**On the substitution energy, density of states near the Fermi level and distance to the site's neighbours of point defects in crystals that contain tantalum**

Calculations with PBEsol in VASP gave the substitution energy, density of states near the Fermi level and distance to the site's neighbours of 10 point defects in crystals that contain tantalum, which are collected in the table below.

```
crystal	crystal structure	defect	substitution energy (eV)	DOS within 0.4 eV of the Fermi level (states/eV per atom)	mean distance to neighbours (Å)
ZrTaB4	P6/mmm	Mo-doped, cell of 24 atoms	2.414	0.28	2.48
TaVC2	I4_1/amd	Mo-doped, cell of 32 atoms	1.221	0.51	2.16
TaNbRu2	P4/mmm	W-doped, cell of 32 atoms	1.177	0.86	2.64
YTaBe2Si2	P-3m1	La-doped, cell of 24 atoms	0.659	0.23	3.01
Ta3Nb3B4C2	P-3m1	P-doped, cell of 36 atoms	0.637	0.30	2.44
TaNb5C6	R32	S-doped, cell of 24 atoms	0.636	0.47	2.33
ZrTa2C3	P-3m1	B-doped, cell of 36 atoms	0.545	0.27	2.30
TaS2	–	Se-doped, sheet, cell of 36 atoms	0.434	0.44	2.59
TaNbC2	R-3m	Sc-doped, cell of 32 atoms	-0.815	0.33	2.25
TaMoN2	P-3m1	O-doped, cell of 36 atoms	-0.850	0.40	2.23
```

No crystal in the table exceeded W-doped TaNbRu2 in density of states near the Fermi level (0.86 states/eV per atom), and none fell below La-doped YTaBe2Si2 (0.23 states/eV per atom). Knowing the density of states near the Fermi level of a crystal in this table gave little indication of its distance to the site's neighbours. Defect energies were computed for neutral defects, with atoms exchanged against the pure elements.